**Crystals of space group R3m that contain carbon and their calculated Fermi velocity and lattice parameter a**

The table below lists the Fermi velocity and lattice parameter a of 9 crystals of space group R3m that contain carbon, calculated at the r2SCAN+rVV10 level with VASP. The mean atomic mass given in the table follows from the composition alone and does not depend on the calculations.

| crystal | mean atomic mass (u) | mean Fermi velocity (×10⁵ m/s) | a (Å) |
|---|---|---|---|
| NbSiC2 | 36.25 | 3.25 | 3.166 |
| NbVBC | 41.67 | 3.92 | 3.100 |
| GeSnC2 | 53.84 | 3.99 | 3.357 |
| TaSiC2 | 58.26 | 4.36 | 3.165 |
| SiSn2C | 69.38 | 7.29 | 3.628 |
| GePbC2 | 75.96 | 5.02 | 3.428 |
| TiWC | 81.24 | 2.65 | 3.003 |
| HfSiSnC | 84.32 | 3.62 | 3.138 |
| TaSnPbC | 129.72 | 6.74 | 3.367 |

Across the table, the lattice parameter a generally follows the Fermi velocity: where the Fermi velocity is higher, the lattice parameter a is usually larger too. For NbVBC and NbSiC2 the tendency does not hold. With 3.92 ×10⁵ m/s, the Fermi velocity of NbVBC is higher than the 3.25 ×10⁵ m/s of NbSiC2, yet its lattice parameter a, 3.100 Å, is smaller than 3.166 Å. The 4 crystals that contain tin have a mean Fermi velocity of 5.41 ×10⁵ m/s, while the remaining ones average 3.84 ×10⁵ m/s.